How crystals of space group Fm-3m differ in density, elastic constant C11 and bulk modulus

Here are 16 crystals of space group Fm-3m, with their density, elastic constant C11 and bulk modulus as calculated with PBEsol using VASP. The column for mean atomic mass is the exception here: it is read off the formula, not computed.

```
crystal    density (g/cm³)  mean atomic mass (u)  C11 (GPa)  bulk modulus (GPa)
K2TaVO6              5.746                  40.6      348.4               195.2
ZnWPb2O6             9.933                  76.0      214.3               155.9
NaLaTa2O6            8.090                  62.0      423.5               210.8
Rb2PbCl6             3.704                  65.6       19.1                13.0
Sr2GaSbO6            6.274                  46.3      278.1               163.5
Y6GaInC2             5.446                  74.2      183.7                83.6
Tl2WCl6              5.912                  89.5       29.0                21.2
LiSbF6               3.335                  30.3       60.8                32.5
Ba2ZrNbO6            6.515                  55.5      338.4               173.9
Rb2KScF6             3.348                  36.9       84.8                37.4
GaPt7               20.011                 179.4      345.5               270.1
BaNb2PbO6            7.803                  62.6      350.6               191.4
Cr3Si                6.815                  46.0      301.9               232.9
Ba2LiBrO6            5.917                  45.7      129.8                91.5
TiRh7               11.733                  96.0      436.6               278.9
Na3Sb                3.069                  47.7       26.6                22.6
```

As a rule, elastic constant C11 and bulk modulus rise together in this table. The tendency has exceptions, among them BaNb2PbO6 and Cr3Si. Although the elastic constant C11 of BaNb2PbO6 is higher, at 350.6 GPa against 301.9 GPa, its bulk modulus is lower: 191.4 GPa against 232.9 GPa. On average, the elastic constant C11 comes to 297.6 GPa for the 7 crystals that contain oxygen, and to 165.3 GPa for the rest.